Calculations with optB88-vdW, carried out in CP2K, gave the elastic constant C11 and volume per atom of 14 crystals of two elements shown in the table.

```
crystal,structure,C11 (GPa),volume per atom (Å³)
OsO3,ReO3 type,588.0,13.19
HfC,rock salt,513.8,12.51
SrB6,Pm-3m,413.5,10.46
PtP2,Pa-3,384.9,16.14
NbP,I4_1md,324.8,16.20
ScPd3,Cu3Au type,207.3,16.05
PtS2,CdI2 type,204.8,18.80
SiGe,P3m1,152.3,22.10
ZnNi,CsCl type,137.9,12.13
SnSe2,CdI2 type,92.9,27.35
YCd,CsCl type,79.6,26.28
YIn,CsCl type,67.7,26.57
Ge3Sb4,Fd-3m,42.2,30.66
SrCa3,Cu3Au type,19.8,44.59
```

In most cases, a larger volume per atom was accompanied by a lower elastic constant C11. For PtP2 and ZnNi, the relation was reversed: PtP2 had the larger volume per atom (16.14 Å³, compared with 12.13 Å³), yet its elastic constant C11 (384.9 GPa) was higher than that of ZnNi (137.9 GPa). The elastic constant C11 was highest for OsO3 (588.0 GPa) and lowest for SrCa3 (19.8 GPa).